Calculations with PET-OMat-S in UPET provided the Young's modulus and minimum optical phonon frequency of the 10 crystals of space group R3m listed here.

| crystal | Young's modulus (GPa) | min. optical phonon at Γ (cm⁻¹) |
|---|---|---|
| Cu5TeSe2S2 | 27.53 | 24 |
| Si9Pb | 111.44 | 42 |
| Al2Ga3Sb2As3 | 81.04 | 37 |
| MgPbTeSe | 58.46 | 58 |
| MgBe3Se2S2 | 89.42 | 50 |
| Zn4SnS5 | 75.26 | 37 |
| Ta2GaC | 270.13 | 108 |
| Ge5Sn2C | 91.73 | 41 |
| AlGa6Sb4As3 | 75.38 | 27 |
| ScTaPd2Ge2 | 114.33 | 73 |

The Young's modulus ranges from 27.53 GPa for Cu5TeSe2S2 to 270.13 GPa for Ta2GaC. In general, the Young's modulus is higher where the minimum optical phonon frequency is higher. MgPbTeSe and Al2Ga3Sb2As3 run against this tendency. The minimum optical phonon frequency is 58 cm⁻¹ for MgPbTeSe and 37 cm⁻¹ for Al2Ga3Sb2As3, but the Young's modulus of MgPbTeSe, 58.46 GPa, is lower than that of Al2Ga3Sb2As3, 81.04 GPa. Averaged over the 3 crystals that contain gallium, the Young's modulus is 142.18 GPa, compared with 81.17 GPa for the rest.